### Calculated Young's modulus, mean nearest-neighbour distance, elastic constant C11 and elastic constant C44 for crystals that contain germanium

For 6 crystals that contain germanium, I calculated Young's modulus, mean nearest-neighbour distance, elastic constant C11 and elastic constant C44 with GFN1-xTB in tblite 0.8.0, and the table collects them.

\begin{tabular}{lrrrr}
\hline
crystal & Young's modulus (GPa) & mean nearest-neighbour distance (Å) & C11 (GPa) & C44 (GPa) \\
\hline
Si4Ge3Sn5 (P3m1) & 59.5 & 2.525 & 86.6 & 18.74 \\
Si6Ge9Sn (P3m1) & 82.3 & 2.471 & 115.6 & 27.77 \\
Ge4Sn5C (R3m) & 42.3 & 2.449 & 79.8 & 17.40 \\
Si6GeSn3 (R3m) & 75.0 & 2.455 & 107.0 & 24.11 \\
Si2Ge (P3m1) & 107.4 & 2.444 & 142.6 & 37.43 \\
Ge7Pb (I-42m) & 75.6 & 2.533 & 95.6 & 34.64 \\
\hline
\end{tabular}

In general, a higher elastic constant C44 comes with a higher Young's modulus in this table. Against the tendency, Ge7Pb and Si6Ge9Sn stand the other way round in Young's modulus: Ge7Pb has the higher elastic constant C44 (34.64 GPa vs. 27.77 GPa), but a Young's modulus of 75.6 GPa, which is lower than 82.3 GPa. For Ge4Sn5C the elastic constant C44 is 17.40 GPa, the lowest in the set, whereas Si2Ge reaches 37.43 GPa, the highest.